Calculated density, formation energy and volume per atom for crystals of three elements

This table holds calculated values of the density, formation energy and volume per atom for 10 crystals of three elements. The calculations were done in VASP 6.6.1 at the PBE level. We should keep in mind that the mean atomic mass comes from the formula alone, not from the calculations.

| crystal | structure | density (g/cm³) | mean atomic mass (u) | formation energy (eV/atom) | volume per atom (Å³) |
|---|---|---|---|---|---|
| Al5As2N3 | I-4m2 | 3.68 | 32.68 | -0.722 | 14.73 |
| ScZr3Al12 | P4mm | 3.81 | 40.15 | -0.476 | 17.50 |
| NaSb3O9 | P6/mmm | 4.60 | 40.94 | -1.128 | 14.77 |
| Ga2InSb3 | Imm2 | 5.35 | 103.26 | -0.142 | 32.07 |
| AlInO3 | R32 | 5.78 | 37.96 | -2.199 | 10.91 |
| NbRu3O8 | Cmmm | 6.59 | 43.68 | -1.476 | 11.00 |
| TiMoN | C2 | 7.17 | 52.61 | -0.832 | 12.18 |
| AgSnN | P6_3mc | 7.86 | 80.20 | 0.435 | 16.93 |
| PdPbO2 | Imma | 9.12 | 86.40 | -0.826 | 15.73 |
| PdIr4Si | P-6m2 | 17.28 | 150.56 | 0.081 | 14.47 |

Crystals with a higher formation energy mostly have a larger volume per atom as well, although this is a tendency rather than a strict rule. An exception appears with PdIr4Si and PdPbO2. The volume per atom of PdIr4Si is smaller (14.47 Å³, against 15.73 Å³ for PdPbO2), even though PdIr4Si has the higher formation energy (0.081 eV/atom, against -0.826 eV/atom). For the 4 crystals that contain oxygen, the mean formation energy comes to -1.407 eV/atom. The remaining crystals average -0.276 eV/atom. The formation energy ranges from -2.199 eV/atom for AlInO3 up to 0.435 eV/atom for AgSnN.